**Maximum zone-centre phonon frequency without LO shift, shear modulus and Debye temperature of crystals that contain oxygen**

Table of maximum zone-centre phonon frequency without LO shift, shear modulus and Debye temperature for 11 crystals that contain oxygen. The calculations were done in UPET 0.3.1 with PET-OMat-S.

| crystal | structure | max. phonon at Γ, no LO shift (cm⁻¹) | shear modulus (GPa) | elastic Debye temperature (K) |
|---|---|---|---|---|
| La2O3 | P-3m1 | 428.27 | 36 | 309.4 |
| CdCo3O4 | P3m1 | 534.88 | 23 | 292.8 |
| HfPbO3 | cubic perovskite | 545.11 | 87 | 402.6 |
| TiTaPb2O6 | P4/mmm | 607.73 | 76 | 402.5 |
| Li2AlGaO4 | C2/m | 623.20 | 80 | 703.5 |
| BaNi3O4 | Cmmm | 636.12 | 42 | 380.6 |
| CrCoO3 | R32 | 645.04 | 118 | 718.3 |
| HfNbO4 | Cmmm | 747.46 | 82 | 477.5 |
| MgTa2O6 | Cmmm | 855.67 | 88 | 499.4 |
| Ta3SbN4O4 | Cm | 939.46 | 72 | 421.8 |
| VBO3 | R-3c | 1181.84 | 79 | 712.7 |

VBO3 comes out with the highest maximum zone-centre phonon frequency without LO shift, 1181.84 cm⁻¹. The lowest maximum zone-centre phonon frequency without LO shift belongs to La2O3, at 428.27 cm⁻¹. On the whole, crystals with a higher Debye temperature also have a higher maximum zone-centre phonon frequency without LO shift, though not every pair follows this.

Not every pair follows it. For Li2AlGaO4 the Debye temperature is 703.5 K and for Ta3SbN4O4 it is 421.8 K, but the maximum zone-centre phonon frequency without LO shift of Li2AlGaO4 (623.20 cm⁻¹) is lower than that of Ta3SbN4O4 (939.46 cm⁻¹). With Debye temperature values of 703.5 K and 712.7 K, Li2AlGaO4 and VBO3 are almost level, yet their maximum zone-centre phonon frequencies without LO shift differ clearly (623.20 cm⁻¹ against 1181.84 cm⁻¹).